## Calculated mean nearest-neighbour distance and electronic permittivity of crystals of two elements

This table gives the mean nearest-neighbour distance and electronic permittivity of 10 crystals of two elements. The figures were calculated, using LDA within VASP 6.6.1.

```
crystal	mean nearest-neighbour distance (Å)	electronic relative permittivity
MgTe (zinc blende)	2.7636	5.6
MgTe (wurtzite)	2.7625	5.6
MgS (rock salt)	2.5663	5.5
BaS2 (C2/c)	2.4331	5.9
HfO2 (P4_2/mnm)	2.0603	4.8
HfO2 (P3_121)	1.9244	2.7
GeO2 (P4_2/mnm)	1.8745	4.3
LiF (wurtzite)	1.8201	1.9
SiO2 (P3_221)	1.6133	2.5
CO2 (Fd-3m)	1.3588	2.9
```

The largest mean nearest-neighbour distance in the table belongs to MgTe (zinc blende), at 2.7636 Å, and the smallest to CO2, at 1.3588 Å. There is a tendency, rather than a strict rule, for a larger mean nearest-neighbour distance to accompany a higher electronic permittivity. Compare LiF with CO2. The mean nearest-neighbour distance is 1.8201 Å for LiF and 1.3588 Å for CO2, so LiF has the larger mean nearest-neighbour distance, but its electronic permittivity is lower: 1.9 against 2.9.